The table lists the distance to the site's neighbours and change in volume per atom of 17 point defects in crystals that contain nickel, calculated with PET-OMat-S in UPET.

\begin{tabular}{lrrrr}
\hline
crystal & crystal structure & defect & mean distance to neighbours (Å) & change in volume (\%) \\
\hline
CrNiTe2 & P-3m1 & 5.56\% Sb & 2.708 & -0.347 \\
Mn2CoNi9 & P4/mmm & V-doped, cell of 48 atoms & 2.500 & -0.079 \\
Al3CoNi2 & P-3m1 & Ga-doped, cell of 36 atoms & 2.504 & 0.138 \\
Fe5Ni3 & C222 & 10\% Zn, +2\% biaxial strain in the (001) plane & 2.545 & 0.662 \\
FeNi6 & R-3m & 4.17\% Mn & 2.513 & 0.690 \\
NiMoSi & half-Heusler & 12.5\% Ga & 2.481 & 0.723 \\
ZnAl4Ni & I422 & Mn-doped, cell of 24 atoms & 2.564 & 0.730 \\
TiNiSi & Pnma & 12.5\% Ga & 2.537 & 0.890 \\
Fe2Co2Ni3Pt & P4mm & Ga-doped, cell of 32 atoms & 2.587 & 0.904 \\
CoNi & P4/mmm & 25\% Fe & 2.492 & 1.013 \\
MnNiSb & half-Heusler & 12.5\% Cu & 2.617 & 1.336 \\
NiPd & WC type & Au-doped, cell of 36 atoms & 2.751 & 1.442 \\
NiSi & Pnma & 12.5\% Ga, −0.5\% biaxial strain in the (001) plane & 2.493 & 1.456 \\
Ni3Si & Cu3Au type & Sn-doped, cell of 32 atoms & 2.578 & 2.427 \\
Al4CoNi3 & P4/mmm & Au-doped, cell of 32 atoms & 2.614 & 2.579 \\
Co2NiRh & Pmm2 & 25\% Ru & 2.581 & 3.392 \\
CoNiSi4 & R-3m & In-doped, cell of 24 atoms & 2.475 & 3.724 \\
\hline
\end{tabular}

In the table, CrNiTe2 with 5.56% Sb has the smallest change in volume per atom, -0.347 %, and In-doped CoNiSi4 the largest, 3.724 %. In this set, knowing the change in volume per atom gives no useful indication of the distance to the site's neighbours.